Using PBEsol in the unnamed plane-wave code, we calculated the effective electron mass, minimum direct gap and minimum optical phonon frequency of 10 crystals of four elements, and the results are collected in the table below. The mean atomic mass needs no calculation of this kind, as it follows from the formula alone.

```
crystal,structure,electron mass (mₑ),mean atomic mass (u),minimum direct gap (eV),min. optical phonon at Γ (cm⁻¹)
AlGa2InAs4,P-4m2,0.03,73,0.379,51.34
RbKAl2Br8,Cmmm,0.33,68,2.228,-39.35
Sr2HfSnO6,I4/m,0.38,57,4.188,-77.98
Ba2CaTeO6,Fm-3m,0.47,54,3.389,-54.46
ScAlIn4N6,P3m1,0.12,51,0.695,48.22
Ca3ZrHf2O9,P4/mmm,0.51,47,3.699,-172.64
B5SbAs3P,R3m,0.32,43,1.521,82.41
Si4GePbN8,Pm,0.51,36,1.643,52.71
Al2GaInO6,P-6m2,0.27,33,2.047,-207.75
Si3Ge2SnN8,C2/m,0.34,33,1.235,118.30
```

The effective electron mass and the minimum direct gap move together for most of these crystals, a larger effective electron mass generally coming with a larger minimum direct gap. The comparison of Si3Ge2SnN8 with Al2GaInO6 goes against the trend. With 0.34 mₑ to 0.27 mₑ, Si3Ge2SnN8 has the larger effective electron mass, but with 1.235 eV to 2.047 eV, its minimum direct gap is the smaller of the two. The same thing happens with Si4GePbN8 and Sr2HfSnO6, whose effective electron masses are 0.51 mₑ and 0.38 mₑ respectively. Despite the larger effective electron mass, Si4GePbN8 ends up with a minimum direct gap of 1.643 eV, which is smaller than the 4.188 eV of Sr2HfSnO6. Averaged over the 3 crystals that contain indium, the effective electron mass is 0.14 mₑ. For the others, it is 0.41 mₑ. In the table of phonon frequencies, a negative value stands for an imaginary frequency, which means the structure is not stable in this form.